The volume per atom and density of 8 crystals of space group P6_422 were calculated with PBE in VASP and are gathered in the table that follows. Unlike the other columns, the mean atomic mass comes from the formula alone and not from the calculations.

| crystal | volume per atom (Å³) | density (g/cm³) | mean atomic mass (u) |
|---|---|---|---|
| Al2W | 15.48 | 8.5 | 79.3 |
| NbSi2 | 14.72 | 5.6 | 49.7 |
| TaSi2 | 14.67 | 8.9 | 79.0 |
| BeH2 | 8.70 | 0.7 | 3.7 |
| C | 5.99 | 3.3 | 12.0 |
| VSi2 | 12.77 | 4.6 | 35.7 |
| Al | 22.68 | 2.0 | 27.0 |
| Br | 30.56 | 4.3 | 79.9 |

The density ranges from 0.7 g/cm³ for BeH2 to 8.9 g/cm³ for TaSi2. Sorting the table by density shows the mean atomic mass changing in the same direction in most cases, if not in all. Compare NbSi2 with Br. The former has the higher density, 5.6 g/cm³ against 4.3 g/cm³, but its mean atomic mass is lower, 49.7 u against 79.9 u. Since density is mean atomic mass over volume per atom, the larger volume per atom of Br, 30.56 Å³ compared with 14.72 Å³ in NbSi2, outweighs its heavier atoms and makes it the less dense crystal. Averaged over the 3 crystals that contain silicon, the density is 6.4 g/cm³, against 3.8 g/cm³ for the rest.